Below are 10 crystals of space group P2_1/m, each with its shear modulus, Debye temperature, longitudinal speed of sound and Poisson's ratio as calculated with PBEsol in VASP 6.6.1.

```
crystal    shear modulus (GPa)  elastic Debye temperature (K)  longitudinal speed of sound (km/s)  Poisson's ratio
ZrInAgTe3                18.84                         180.19                                2.90           0.2589
NaClO3                    6.76                         227.74                                3.64           0.3743
ZrHfSe4                  33.37                         253.17                                3.99           0.2961
HfTiSe4                  31.56                         253.62                                3.99           0.3073
ZrHfS4                   41.44                         333.95                                4.95           0.2870
HfTiS4                   40.35                         345.18                                5.03           0.2915
LuScO3                   47.53                         369.41                                5.31           0.3561
Ge2SnN4                  55.80                         443.67                                6.51           0.3441
ZrHfO4                   77.29                         454.91                                5.98           0.3281
Mg2ZnO3                 101.35                         722.84                                8.01           0.2501
```

Ranking the crystals by longitudinal speed of sound and by Debye temperature gives broadly similar orders, with a higher longitudinal speed of sound usually meaning a higher Debye temperature. The tendency does not hold between Ge2SnN4 and ZrHfO4: the longitudinal speed of sound is 6.51 km/s for Ge2SnN4 and 5.98 km/s for ZrHfO4, but the Debye temperature is 443.67 K for Ge2SnN4 and 454.91 K for ZrHfO4, so Ge2SnN4 has the lower Debye temperature.